# Data brief: effective hole mass, electron affinity, mean nearest-neighbour distance and ionisation energy of single layers that contain sulfur

Calculated values of effective hole mass, electron affinity, mean nearest-neighbour distance and ionisation energy are given for 7 single layers that contain sulfur. The calculations used PBEsol in CP2K.

```
crystal   hole mass (mₑ)  electron affinity (eV)  mean nearest-neighbour distance (Å)  ionisation energy (eV)
W3Se2S4            0.430                    3.64                                2.425                   5.501
PtSnSeS3           0.462                    4.67                                2.450                   5.714
Sn3Se2S4           0.481                    5.58                                2.636                   6.501
WMoSe2S2           0.489                    3.85                                2.443                   5.514
Mo3Se2S4           0.611                    4.05                                2.425                   5.762
BiSbS3             0.777                    5.24                                2.700                   5.932
GaS                3.479                    3.88                                2.337                   6.362
```

Sn3Se2S4 has the highest ionisation energy (6.501 eV), while W3Se2S4 has the lowest ionisation energy (5.501 eV). Where the ionisation energy is higher, the electron affinity is mostly larger too. GaS and PtSnSeS3 run against this: GaS has the higher ionisation energy (6.362 eV against 5.714 eV), yet its electron affinity is smaller, 3.88 eV against 4.67 eV.